# Computed volume per atom and band gap of selected crystals that contain tellurium

The table lists the volume per atom and band gap of 13 crystals that contain tellurium, calculated with PBEsol in VASP.

\begin{tabular}{lrrr}
\hline
crystal & structure & volume per atom (Å³) & band gap (eV) \\
\hline
NaAlTe2 & I4/mcm & 27.93 & 1.230 \\
MgCd2Te2Se & Cm & 31.69 & 0.990 \\
CdPbTe2 & R3m & 39.65 & 0.843 \\
Zn7HgTe8 & Pm & 28.72 & 0.787 \\
Mg3Cd3Te5Se & P3m1 & 32.71 & 0.706 \\
Al2Te3 & R3 & 30.95 & 0.683 \\
Mg3HgTe2SeS & P3m1 & 29.00 & 0.506 \\
MoTeO6 & P4/mbm & 13.01 & 0.277 \\
AlGa3GeSb2Te & Cm & 27.60 & 0.244 \\
Hg4TeSeS2 & Amm2 & 28.56 & 0.000 \\
Co2TeO & P3m1 & 14.67 & 0.000 \\
HgCdTe2 & P4/mmm & 27.10 & 0.000 \\
Sc3Te3N & P-62m & 23.61 & 0.000 \\
\hline
\end{tabular}

- Across the table, band gap and volume per atom tend to increase together: crystals with a larger band gap mostly have a larger volume per atom.
- NaAlTe2 and Mg3Cd3Te5Se run counter to this trend. The band gap is 1.230 eV for NaAlTe2 and 0.706 eV for Mg3Cd3Te5Se, whereas the volume per atom is 27.93 Å³ and 32.71 Å³, so that the volume per atom of NaAlTe2 is smaller despite its larger band gap.
- A similar departure occurs for MoTeO6 and Hg4TeSeS2. Although MoTeO6 has the larger band gap (0.277 eV, compared with 0.000 eV for Hg4TeSeS2), the volume per atom of MoTeO6 is smaller, at 13.01 Å³ against 28.56 Å³.

With PBEsol, calculated band gaps generally fall below the measured values.